The table below gives the effective electron mass, band gap and volume per atom of 8 crystals that contain niobium, calculated with SCAN in VASP. The mean atomic mass listed here requires no calculation beyond averaging the atomic masses in the formula.

```
crystal,structure,mean atomic mass (u),electron mass (mₑ),band gap (eV),volume per atom (Å³)
NbAg3Se4,P-43m,91.55,1.21,1.56,28.971
Nb2Pb4O9,P-3m1,77.24,0.52,2.60,15.834
BaNbAsO6,P312,44.57,0.73,2.46,14.808
LaNbO4,Cmmm,49.30,0.81,2.41,14.658
Nb2MoO8,Cmm2,37.25,1.40,1.63,14.152
SrNbAsO6,P312,39.05,0.71,2.68,13.644
CaNbAsO6,P312,33.77,0.69,2.68,12.534
LiNbO3,R-3c,29.57,0.62,2.80,10.809
```

The largest effective electron mass in the table belongs to Nb2MoO8 (1.40 mₑ). The smallest effective electron mass belongs to Nb2Pb4O9 (0.52 mₑ). On balance, a larger effective electron mass goes with a smaller band gap in this set. One departure from the trend involves SrNbAsO6 and Nb2Pb4O9. The effective electron mass is 0.71 mₑ for SrNbAsO6 and 0.52 mₑ for Nb2Pb4O9, whereas the band gap is 2.68 eV and 2.60 eV respectively, so the band gap of SrNbAsO6 is larger despite its larger effective electron mass. Along the series CaNbAsO6 0.69 mₑ, SrNbAsO6 0.71 mₑ, BaNbAsO6 0.73 mₑ, in which a single element is replaced by the one below it in the same group, the effective electron mass rises at every step.